**Table of band gap, longitudinal speed of sound and elastic constant C12 for crystals of space group R-3m**

The table below lists band gap, longitudinal speed of sound and elastic constant C12 for 10 crystals of space group R-3m, calculated with PBE in CP2K.

| crystal | band gap (eV) | longitudinal speed of sound (km/s) | C12 (GPa) |
|---|---|---|---|
| Pb7Se3S4 | 0.5 | 3.4 | 26.2 |
| Sn2TeSe | 0.0 | 3.7 | 20.2 |
| Li6BiSb | 0.5 | 3.9 | 12.2 |
| BaPbF4 | 4.6 | 3.9 | 43.4 |
| SrPbF4 | 4.6 | 4.2 | 45.8 |
| LiAsSe2 | 0.8 | 4.2 | 23.9 |
| CaPbF4 | 4.6 | 4.4 | 53.8 |
| LiSbS2 | 1.0 | 4.6 | 28.7 |
| KYS2 | 2.4 | 5.2 | 24.4 |
| LiYS2 | 2.0 | 5.2 | 30.5 |

Crystals with a larger band gap mostly have a higher elastic constant C12 as well. KYS2 and LiSbS2 do not fit this pattern. Band gap is larger for KYS2 (2.4 eV against 1.0 eV), while its elastic constant C12 is lower (24.4 GPa against 28.7 GPa). At the top of the elastic constant C12 range is CaPbF4 with 53.8 GPa. At the bottom is Li6BiSb with 12.2 GPa. Going down the group gives a falling elastic constant C12 at every step: CaPbF4 53.8 GPa, SrPbF4 45.8 GPa, BaPbF4 43.4 GPa.